### Calculated mean nearest-neighbour distance and bulk modulus of crystals of two elements

We calculated the mean nearest-neighbour distance and bulk modulus of 6 crystals of two elements with PET-OMat-S. The calculations used UPET. The table gives the results.

```
crystal   structure  mean nearest-neighbour distance (Å)  bulk modulus (GPa)
Ac3La    Cu3Au type                               3.9310                  23
Li3Hg         Fm-3m                               2.8266                  25
LiMg2         P-62m                               3.0927                  28
Mg2Ni        I4/mcm                               2.6479                  61
AlPd      CsCl type                               2.6642                 148
ZrO2         rutile                               2.1161                 195
```

A trend links the two properties. When the mean nearest-neighbour distance is larger, the bulk modulus is usually lower. LiMg2 and Li3Hg go against this trend. The mean nearest-neighbour distance of LiMg2 is larger (3.0927 Å against 2.8266 Å). Yet its bulk modulus is higher: 28 GPa against 25 GPa.